Calculations with SevenNet 0.13.0 at the SevenNet-0 level yielded the surface energy and mean nearest-neighbour distance reported below for 11 films with (001) faces.

```
crystal,crystal structure,film,surface energy (J/m²),mean nearest-neighbour distance (Å)
MgMnGe(001),P4/nmm,12.9 Å,0.3,2.59
HfO2(001),Pnma,13.0 Å,0.9,2.07
Ba2CuP2O8(001),C2/m,6.6 Å,0.3,1.75
CoCu(001),P2/m,6.1 Å,1.6,2.44
Al(001),fcc,8.1 Å,0.7,2.84
CdO(001),rock salt,9.6 Å,0.5,2.38
TaW6(001),C2/m,21.1 Å,4.0,2.69
MnO2(001),rutile,7.2 Å,1.6,1.85
MgSiO3(001),C2/m,11.0 Å,1.4,1.70
TiO2(001),Pbcn,7.4 Å,1.0,1.86
Ti2CrN3(001),Immm,13.1 Å,2.0,2.02
```

The data do not reveal a clear dependence of the surface energy on the mean nearest-neighbour distance.